Calculated mean nearest-neighbour distance, band gap and surface energy in films with (010) faces that contain nitrogen

Each row holds one of 8 films with (010) faces that contain nitrogen. The columns give mean nearest-neighbour distance, band gap and surface energy. The values come from calculations with PBE in VASP.

| crystal | crystal structure | film | mean nearest-neighbour distance (Å) | band gap (eV) | surface energy (J/m²) |
|---|---|---|---|---|---|
| AlB2N3(010) | Cm | 7.9 Å | 1.53 | 2.363 | 1.313 |
| ScAl2GaN4(010) | Cm | 6.5 Å | 1.87 | 2.313 | 1.554 |
| ScAlN2(010) | Cm | 10.1 Å | 1.91 | 2.496 | 1.575 |
| TaNO(010) | P2_1/c | 5.1 Å | 1.93 | 0.677 | 2.890 |
| TaW2CN2(010) | Amm2 | 13.2 Å | 2.16 | 0.000 | 2.379 |
| TaWN2(010) | Pmc2_1 | 17.5 Å | 2.18 | 0.000 | 2.438 |
| ScInN2(010) | C2/m | 4.9 Å | 2.20 | 0.000 | 2.130 |
| Hf2CN(010) | Pmmn | 9.2 Å | 2.21 | 0.000 | 1.582 |

The table shows a tendency. As the band gap grows, the mean nearest-neighbour distance mostly falls. Compare ScAlN2(010) with AlB2N3(010). The band gap of ScAlN2(010) is larger: 2.496 eV against 2.363 eV. The mean nearest-neighbour distance of ScAlN2(010) is larger: 1.91 Å against 1.53 Å. In the table, 3 crystals contain aluminium. Their mean band gap is 2.391 eV, against 0.135 eV for the rest.